PBEsol calculations in VASP supplied the density, formation energy and mean nearest-neighbour distance of the 12 crystals of space group P3m1 that contain phosphorus in the following table. The column of mean atomic mass derives from the formula alone, not from the calculations.

```
crystal	density (g/cm³)	mean atomic mass (u)	formation energy (eV/atom)	mean nearest-neighbour distance (Å)
Al5InP2N4	3.680	31	-0.8073	1.9987
EuZn2SbP	6.595	87	-0.5698	2.6001
CaZn2SbP	4.977	65	-0.5221	2.5981
RbAu3PBr	7.722	131	-0.2888	2.5620
Rb2Au6P2IBr	7.565	135	-0.2757	2.5815
Ga2In2As3P	5.245	78	-0.2329	2.4804
Ga6As3P2N	5.009	60	-0.2272	2.2893
Ga6AsP2N3	5.216	50	-0.2116	2.0841
In4B4AsP3N4	5.396	45	-0.1741	1.8187
In6SbAs2P3	5.244	88	-0.1479	2.5868
B3AsPN	4.056	25	-0.0807	1.7899
Al2In4Sb5P	5.125	96	-0.0593	2.6906
```

The largest mean nearest-neighbour distance belongs to Al2In4Sb5P (2.6906 Å) and the smallest to B3AsPN (1.7899 Å). The mean nearest-neighbour distance and the mean atomic mass broadly go together: crystals whose mean nearest-neighbour distance is larger mostly have a higher mean atomic mass. A departure from this is found for EuZn2SbP and RbAu3PBr. Although the mean nearest-neighbour distance of EuZn2SbP is larger (2.6001 Å versus 2.5620 Å), its mean atomic mass is lower (87 u versus 131 u). A further exception is CaZn2SbP: its mean nearest-neighbour distance of 2.5981 Å is larger than the 2.5815 Å of Rb2Au6P2IBr, yet its mean atomic mass of 65 u is lower than the 135 u of Rb2Au6P2IBr. The mean nearest-neighbour distance hardly separates Rb2Au6P2IBr (2.5815 Å) from In6SbAs2P3 (2.5868 Å), yet the mean atomic mass does, at 135 u and 88 u.